Listed below are the Poisson's ratio, Young's modulus and bulk modulus of 6 crystals that contain silver, as calculated with SOGGA in VASP.

| crystal | structure | Poisson's ratio | Young's modulus (GPa) | bulk modulus (GPa) |
|---|---|---|---|---|
| NaGa2AgSe4 | I-4 | 0.3938 | 29 | 46 |
| CaMgGaAgSe4 | I-4 | 0.4233 | 23 | 49 |
| Mg2GaAgSe4 | I-42m | 0.3697 | 42 | 54 |
| GaAgSe2 | I-42d | 0.3720 | 48 | 63 |
| AgSi2P3 | Cm | 0.3217 | 105 | 98 |
| CuAgSi4P6 | Cm | 0.3040 | 121 | 103 |

Looking at the bulk modulus column, the values range from 46 GPa for NaGa2AgSe4 up to 103 GPa for CuAgSi4P6. In most cases, the crystal with the higher bulk modulus also has the higher Young's modulus. CaMgGaAgSe4 and NaGa2AgSe4 go against this tendency. With a bulk modulus of 49 GPa, CaMgGaAgSe4 is above NaGa2AgSe4 (46 GPa), while the Young's modulus of CaMgGaAgSe4, 23 GPa, is lower than that of NaGa2AgSe4, 29 GPa.